**Computed minimum optical phonon frequencies of crystals of space group Cmmm**

The minimum optical phonon frequencies of 14 crystals of space group Cmmm were calculated with SevenNet-l3i5 in SevenNet and are listed below. The mean atomic mass follows directly from the formula and was not calculated.

```
crystal    min. optical phonon at Γ (cm⁻¹)  mean atomic mass (u)
Ta3Nb                                53.03                158.94
In4SbAs3                            -45.04                100.73
TiNb3Ru4                            -44.77                 91.36
NbBiN2Cl2                          -253.77                 66.80
TaInS2O2                             44.52                 65.31
RbKFe4As4                            73.92                 64.76
TaRuO4                               88.47                 57.67
ZrSiS4                              -94.41                 41.26
CaCdF4                               42.39                 38.08
Al4TeSeO4                          -174.36                 37.85
GaCuF4                               38.31                 34.88
Na6BrCl5                             61.69                 32.92
Zr2TiSiO8                           -48.31                 32.20
CaMgF4                               63.29                 23.40
```

In this table, minimum optical phonon frequency and mean atomic mass show no clear relation. Minimum optical phonon frequency: maximum 88.47 cm⁻¹ (TaRuO4), minimum -253.77 cm⁻¹ (NbBiN2Cl2). Average minimum optical phonon frequency of the 3 crystals that contain tantalum: 62.01 cm⁻¹. Of the others: -34.64 cm⁻¹.

Negative entries in the phonon table denote imaginary frequencies. Their presence shows that the structure is not stable in this form.